### The maximum zone-centre phonon frequency without LO shift and band gap of crystals of space group P-43m

Using VASP 6.6.1 with PBEsol, the maximum zone-centre phonon frequency without LO shift and band gap were calculated for 9 crystals of space group P-43m, and the results are gathered in the table. The mean atomic mass in the table requires no calculation, since it follows from the formula.

| crystal | max. phonon at Γ, no LO shift (cm⁻¹) | mean atomic mass (u) | band gap (eV) |
|---|---|---|---|
| TiNb3O8 | 712.3 | 37.88 | 0.000 |
| CaLi3GaTe4 | 390.8 | 71.22 | 0.624 |
| Rb4MoS4 | 366.6 | 62.90 | 0.238 |
| AlP3N4 | 455.4 | 21.99 | 0.000 |
| Na3LuCdSe4 | 247.2 | 74.69 | 0.951 |
| Zn3PbTe4 | 162.8 | 114.22 | 0.000 |
| Na3CaLuSe4 | 264.4 | 66.66 | 2.299 |
| VCu3Te4 | 287.6 | 94.00 | 0.535 |
| Na3TaS4 | 427.8 | 47.27 | 3.238 |

Broadly, crystals with a higher mean atomic mass tend to have a lower maximum zone-centre phonon frequency without LO shift. Still, there are departures from the trend, such as TiNb3O8 and AlP3N4. Here TiNb3O8 has the higher mean atomic mass, at 37.88 u against 21.99 u, while its maximum zone-centre phonon frequency without LO shift is higher, at 712.3 cm⁻¹ against 455.4 cm⁻¹. The highest maximum zone-centre phonon frequency without LO shift in the table belongs to TiNb3O8 (712.3 cm⁻¹), and the lowest to Zn3PbTe4 (162.8 cm⁻¹).